For 6 crystals of space group Pm-3n, the formation energy, shear modulus, transverse speed of sound and lattice parameter a were calculated with r2SCAN using VASP 6.6.1, and the results are collected in the table.

\begin{tabular}{lrrrr}
\hline
crystal & formation energy (eV/atom) & shear modulus (GPa) & transverse speed of sound (km/s) & a (Å) \\
\hline
Fe3As & -0.0433 & 69 & 2.910 & 4.623 \\
PtW3 & 0.0401 & 110 & 2.369 & 5.014 \\
Nb3Pt & -0.4651 & 88 & 2.785 & 5.168 \\
Nb3Sb & -0.3644 & 87 & 3.104 & 5.278 \\
Ta3Sb & -0.1513 & 93 & 2.484 & 5.275 \\
Nb3Si & -0.4069 & 74 & 3.132 & 5.126 \\
\hline
\end{tabular}

Of the crystals in the table, Nb3Si had the highest transverse speed of sound, at 3.132 km/s, and PtW3 the lowest transverse speed of sound, at 2.369 km/s. A higher transverse speed of sound tended to go with a lower shear modulus in this set. Comparing Nb3Sb with Fe3As went against the tendency: the transverse speed of sound of Nb3Sb was higher (3.104 km/s against 2.910 km/s), yet its shear modulus was higher (87 GPa against 69 GPa). Splitting the table gave a mean transverse speed of sound of 3.007 km/s for the 3 crystals that contain niobium and of 2.588 km/s for the rest.